Listed here are volume per atom and density for 10 elemental crystals. The values were obtained from calculations with PBEsol in the unnamed plane-wave code.

```
crystal        volume per atom (Å³)  density (g/cm³)
V (hcp)                        13.3             6.36
Os (I4/mmm)                    13.9            22.66
Rh (I4_1/amd)                  15.0            11.41
Sb (bcc)                       25.9             7.80
Tl (fcc)                       28.4            11.97
Tl (bcc)                       28.6            11.87
Sb (diamond)                   40.5             4.99
Ca (R-3m)                      54.5             1.22
K (Fmmm)                       72.7             0.89
K (Pm-3m)                      75.6             0.86
```

Crystals with a larger volume per atom mostly have a lower density. Not all crystals follow this pattern. For Tl (fcc), the volume per atom is 28.4 Å³ and thus larger than the 13.3 Å³ of V, while the density of Tl (fcc) (11.97 g/cm³) is higher than that of V (6.36 g/cm³). That Tl (fcc) is denser than V despite a larger volume per atom is due to the mass of its atoms. On average they weigh 204 u, compared with 51 u in V, and density is mean atomic mass over volume per atom. The highest density in the table is found for Os (22.66 g/cm³), the lowest for K (Pm-3m) (0.86 g/cm³).